We calculated the Fermi velocity and net spin moment per atom of 10 crystals of space group P3m1 with PBE as implemented in SIESTA, and the table that follows reports the values obtained.

```
crystal  mean Fermi velocity (×10⁵ m/s)  net moment per atom (μB)
CoCuPt                            3.509                      0.66
TiCrN2                            3.405                      0.57
NiCu2Pt                           3.167                      0.15
NiAg2Pt                           3.088                      0.21
NiCuPt                            3.033                      0.21
CoNiCu                            2.991                      0.75
Co2NiRh                           2.964                      1.19
NiPt2Rh                           2.880                      0.52
Fe2CoNi                           2.584                      1.85
TiAl2Co                           1.758                      0.15
```

In the present set, the Fermi velocity varies without any clear dependence on the net spin moment per atom.